**Calculated surface energy and work function for films with (10-11) faces**

PBEsol calculations in GPAW 26.7.0 gave the surface energy and work function listed here for 10 films with (10-11) faces.

\begin{tabular}{lrrrr}
\hline
crystal & crystal structure & film & surface energy (J/m²) & work function (eV) \\
\hline
As3P(10-11) & R-3m & 10.8 Å & 0.34 & 4.550 \\
Bi(10-11) & R-3m & 18.6 Å & 0.37 & 4.281 \\
Ca2P(10-11) & R-3m & 3.5 Å & 0.60 & 2.998 \\
Te(10-11) & P3\_121 & 8.4 Å & 0.61 & 5.310 \\
SrAl2Si2(10-11) & P-3m1 & 13.0 Å & 0.65 & 3.606 \\
Li3In2(10-11) & R-3m & 3.9 Å & 0.79 & 2.837 \\
MgAl2(10-11) & P-3m1 & 7.6 Å & 0.80 & 3.838 \\
PtTe(10-11) & R-3m & 13.5 Å & 0.92 & 4.815 \\
Al(10-11) & hcp & 10.9 Å & 1.01 & 4.147 \\
Ta2VN3(10-11) & P-62m & 9.6 Å & 2.67 & 3.916 \\
\hline
\end{tabular}

Ta2VN3(10-11) tops the table in surface energy with 2.67 J/m², while As3P(10-11) is at the bottom with 0.34 J/m². In this table, work function and surface energy show no clear relation.